For 8 crystals that contain nickel, we calculated the density, formation energy and volume per atom with AM05 as implemented in VASP. The mean atomic mass follows from the formula alone and does not come from the calculations.

| crystal | density (g/cm³) | mean atomic mass (u) | formation energy (eV/atom) | volume per atom (Å³) |
|---|---|---|---|---|
| Ni2Pt4Si3 (Amm2) | 13.84 | 109.11 | -0.71 | 13.1 |
| NiPtGe (P4/nmm) | 13.50 | 108.80 | -0.43 | 13.4 |
| CoNiPtRu3 (P4mm) | 13.58 | 102.65 | 0.15 | 12.6 |
| Mn2NiPd3Ge3 (Amm2) | 9.40 | 78.41 | -0.31 | 13.8 |
| Co2Ni5Pt (P4/mmm) | 11.44 | 75.80 | -0.01 | 11.0 |
| ZrNi (CsCl type) | 7.85 | 74.96 | -0.35 | 15.9 |
| Al4Ni3Cu2Pt (P3m1) | 7.40 | 60.62 | -0.42 | 13.6 |
| Mg3Ni3As4 (P-43m) | 5.05 | 54.87 | -0.28 | 18.1 |

Of all crystals listed, Mg3Ni3As4 has the largest volume per atom (18.1 Å³), while Co2Ni5Pt has the smallest volume per atom (11.0 Å³). The volume per atom mostly decreases as the density increases, so a higher density usually means a smaller volume per atom. A departure from this pattern appears for Ni2Pt4Si3 and Co2Ni5Pt. The density is higher for Ni2Pt4Si3 (13.84 g/cm³) than for Co2Ni5Pt (11.44 g/cm³), yet the volume per atom is larger for Ni2Pt4Si3 (13.1 Å³) than for Co2Ni5Pt (11.0 Å³). Although the atoms of Ni2Pt4Si3 occupy more volume than those of Co2Ni5Pt, Ni2Pt4Si3 is denser. The reason is the mean atomic mass, which is 109.11 u for Ni2Pt4Si3 and 75.80 u for Co2Ni5Pt. Density is this mass divided by the volume per atom, so the heavier atoms outweigh the larger volume. For the 5 crystals that contain platinum, the mean volume per atom is 12.7 Å³. The remaining crystals average 15.9 Å³.